For 13 crystals that contain palladium I calculated the quasiparticle mass enhancement and maximum instantaneous d-shell moment with PBEsol+DMFT, using w2dynamics, and the following table sets out the results. The crystal structures had been relaxed beforehand with a different method, PBEsol. The calculations assume a paramagnet at 600 K.

```
crystal                mass enhancement  max. instantaneous moment of a d shell (μB)
Pd2Si (antifluorite)               1.02                                         0.76
HfAlPd2 (Heusler)                  1.01                                         0.78
HfAlPd2 (I4/mmm)                   1.01                                         0.79
TaPdSi (Pnma)                      1.01                                         0.80
NiPd2Sn (P4/mmm)                   1.79                                         0.99
HgPdS2 (P3m1)                      1.06                                         0.99
Ni2Pd (CdI2 type)                  2.78                                         1.05
Zr3Al3PdRh2 (P-62m)                1.02                                         1.22
TiPd (P2_1/m)                      1.26                                         1.67
TiPd (Pmma)                        1.27                                         1.68
Co3Pd2 (P-3m1)                     2.45                                         1.78
Ti2MnAl2FePd2 (P-4m2)              1.73                                         1.86
VPd3 (I4/mmm)                      1.71                                         2.15
```

As a rough rule, the larger the quasiparticle mass enhancement, the larger the maximum instantaneous d-shell moment, with some exceptions. Not every pair fits. For Ni2Pd and VPd3 the quasiparticle mass enhancement is 2.78 and 1.71, the maximum instantaneous d-shell moment 1.05 μB and 2.15 μB, so Ni2Pd has the smaller maximum instantaneous d-shell moment in spite of its larger quasiparticle mass enhancement.